Table of maximum atomic spin moment and maximum gap near the Fermi level for point defects in crystals that contain nitrogen

We computed the maximum atomic spin moment and maximum gap near the Fermi level of 6 point defects in crystals that contain nitrogen with AM05 in SIESTA 5.4.2. The values are listed below. We did not relax the structures again. They had already been relaxed with PBE.

| crystal | crystal structure | defect | max. spin moment of an atom (μB) | max. gap near the Fermi level (eV) |
|---|---|---|---|---|
| Ge5SnN8 | Pm | Ge vacancy (site 1 of 5), cell of 27 atoms | 1.0 | 0.6 |
| SiGe5N8 | I-4 | Ge vacancy (site 1 of 2), cell of 27 atoms | 0.7 | 1.3 |
| Al5GaN6 | P31m | 16.7% C | 0.5 | 3.1 |
| Li16Nb2N8O | R-3 | Li vacancy (next to 5 Li and 4 N), cell of 26 atoms | 0.2 | 3.3 |
| Sc3Al2N5 | R-3m | Sc vacancy (site 2 of 2), cell of 39 atoms | 0.2 | 0.7 |
| Ge3N4 | I-43d | N vacancy, cell of 27 atoms | 0.1 | 0.7 |

The maximum gap near the Fermi level does not follow the maximum atomic spin moment in any obvious way here. The maximum gap near the Fermi level ranges from 0.6 eV for the Ge vacancy in Ge5SnN8 to 3.3 eV for the Li vacancy in Li16Nb2N8O. The mean maximum gap near the Fermi level is 0.9 eV for the 3 crystals that contain germanium and 2.4 eV for all other entries.